**Density and mean nearest-neighbour distance of elemental crystals**

The density and mean nearest-neighbour distance given here for 11 elemental crystals are calculated values (PBEsol, VASP).

| crystal | structure | density (g/cm³) | mean nearest-neighbour distance (Å) |
|---|---|---|---|
| Sr | C2/m | 2.789 | 4.189 |
| Te | P4/mmm | 6.779 | 3.136 |
| Cd | fcc | 8.894 | 3.096 |
| Li | hcp | 0.574 | 3.048 |
| Pb | diamond | 8.372 | 2.989 |
| Ta | hcp | 16.586 | 2.868 |
| Ce | Cmcm | 9.833 | 2.828 |
| Mo | hcp | 10.192 | 2.733 |
| Ir | bcc | 21.846 | 2.667 |
| Ni | I4/mmm | 9.299 | 2.399 |
| Ni | Cmcm | 8.936 | 2.367 |

Crystals with a higher density tend to have a smaller mean nearest-neighbour distance, although not without exception. Ta and Ni (Cmcm) do not follow this trend. Ta has the higher density (16.586 g/cm³ against 8.936 g/cm³), but its mean nearest-neighbour distance is larger (2.868 Å against 2.367 Å). A further exception is Te: its density of 6.779 g/cm³ is higher than that of Li (0.574 g/cm³), yet its mean nearest-neighbour distance of 3.136 Å is larger than that of Li (3.048 Å). The density ranges from 0.574 g/cm³ for Li to 21.846 g/cm³ for Ir. For Cd and Ni (Cmcm), the density differs only slightly (8.894 g/cm³ against 8.936 g/cm³), whereas the mean nearest-neighbour distance differs considerably (3.096 Å against 2.367 Å).